## Computed mean nearest-neighbour distance, shear modulus, Poisson's ratio and density for crystals of space group C2/m

The table lists the mean nearest-neighbour distance, shear modulus, Poisson's ratio and density of 9 crystals of space group C2/m, all calculated with MACE-MPA-0 in MACE 0.3.16.

\begin{tabular}{lrrrr}
\hline
crystal & mean nearest-neighbour distance (Å) & shear modulus (GPa) & Poisson's ratio & density (g/cm³) \\
\hline
Cd2SeSO8 & 1.6958 & 22.6 & 0.3062 & 4.39 \\
ScAlCu2O4 & 1.8947 & 59.1 & 0.3250 & 4.67 \\
CoCu5 & 2.5419 & 54.2 & 0.3261 & 8.81 \\
ZrHf3N4 & 2.2551 & 129.4 & 0.2942 & 12.01 \\
HfTaNb2C4 & 2.2497 & 200.0 & 0.2472 & 10.61 \\
Co3Cu & 2.4859 & 88.2 & 0.2931 & 8.91 \\
Al5Cu & 2.7739 & 21.7 & 0.3802 & 3.53 \\
NbAl5C6 & 2.1468 & 61.6 & 0.3405 & 4.03 \\
Co3RuSi8 & 2.3289 & 36.6 & 0.4021 & 5.16 \\
\hline
\end{tabular}

HfTaNb2C4 has the highest shear modulus in the table, 200.0 GPa, and Al5Cu the lowest, 21.7 GPa. The table shows a tendency for the density to increase along with the shear modulus. NbAl5C6 and Co3RuSi8 run against this trend: NbAl5C6 has the higher shear modulus (61.6 GPa against 36.6 GPa), yet its density is lower, 4.03 g/cm³ against 5.16 g/cm³.